### Computed longitudinal speed of sound and minimum optical phonon frequency of crystals of space group Immm

Using UPET 0.3.1 with PET-OMAD-S, we calculated the longitudinal speed of sound and minimum optical phonon frequency of 9 crystals of space group Immm, and the results are collected in the table.

\begin{tabular}{lrr}
\hline
crystal & longitudinal speed of sound (km/s) & min. optical phonon at Γ (cm⁻¹) \\
\hline
YSc2N3 & 8.67 & 187.3 \\
NiCu2 & 5.19 & 156.0 \\
NbAl2C3 & 8.65 & 130.6 \\
YIn2N3 & 6.11 & 124.5 \\
ZrTa2C3 & 6.39 & 119.7 \\
Ta6VC7 & 6.17 & 66.4 \\
Cs2PtS2 & 3.07 & 51.9 \\
Pb3SeS2 & 3.24 & 32.2 \\
GaBSbAs & 4.28 & -289.9 \\
\hline
\end{tabular}

In general, a higher longitudinal speed of sound goes with a higher minimum optical phonon frequency in this table. For ZrTa2C3 (longitudinal speed of sound 6.39 km/s, minimum optical phonon frequency 119.7 cm⁻¹) and NiCu2 (longitudinal speed of sound 5.19 km/s, minimum optical phonon frequency 156.0 cm⁻¹), the tendency fails: the higher longitudinal speed of sound belongs to ZrTa2C3, yet its minimum optical phonon frequency is lower.

The comparison of GaBSbAs with Cs2PtS2 runs against the tendency too: longitudinal speed of sound is 4.28 km/s for GaBSbAs and 3.07 km/s for Cs2PtS2, so GaBSbAs has the higher longitudinal speed of sound, but minimum optical phonon frequency is -289.9 cm⁻¹ for GaBSbAs and 51.9 cm⁻¹ for Cs2PtS2, which makes it lower for GaBSbAs. At 187.3 cm⁻¹, the minimum optical phonon frequency of YSc2N3 is the highest listed. GaBSbAs sits at the other end with -289.9 cm⁻¹.

In this table, a negative frequency stands for an imaginary one. Any such value shows the structure to be unstable as given.